Calculated density of states near the Fermi level, net spin moment per atom and degree of spin polarisation near the Fermi level for crystals of space group Fm-3m that contain oxygen

For 6 crystals of space group Fm-3m that contain oxygen, the density of states near the Fermi level, net spin moment per atom and degree of spin polarisation near the Fermi level were calculated with PBE, using CP2K, and are collected in the following table.

```json
[
  {"crystal": "Ba2CdOsO6", "DOS within 0.2 eV of the Fermi level (states/eV per atom)": 0.495, "net moment per atom (μB)": 0.2, "degree of spin polarisation (%)": 99},
  {"crystal": "Ba2CoMoO6", "DOS within 0.2 eV of the Fermi level (states/eV per atom)": 0.467, "net moment per atom (μB)": 0.3, "degree of spin polarisation (%)": 100},
  {"crystal": "Ba2CaOsO6", "DOS within 0.2 eV of the Fermi level (states/eV per atom)": 0.466, "net moment per atom (μB)": 0.2, "degree of spin polarisation (%)": 88},
  {"crystal": "Ba2NbRuO6", "DOS within 0.2 eV of the Fermi level (states/eV per atom)": 0.337, "net moment per atom (μB)": 0.1, "degree of spin polarisation (%)": 87},
  {"crystal": "HfRuPb2O6", "DOS within 0.2 eV of the Fermi level (states/eV per atom)": 0.291, "net moment per atom (μB)": 0.2, "degree of spin polarisation (%)": 97},
  {"crystal": "Ba2FeMoO6", "DOS within 0.2 eV of the Fermi level (states/eV per atom)": 0.202, "net moment per atom (μB)": 0.4, "degree of spin polarisation (%)": 100}
]
```

The net spin moment per atom and the degree of spin polarisation near the Fermi level broadly rise together: the crystals with a larger net spin moment per atom mostly have a higher degree of spin polarisation near the Fermi level.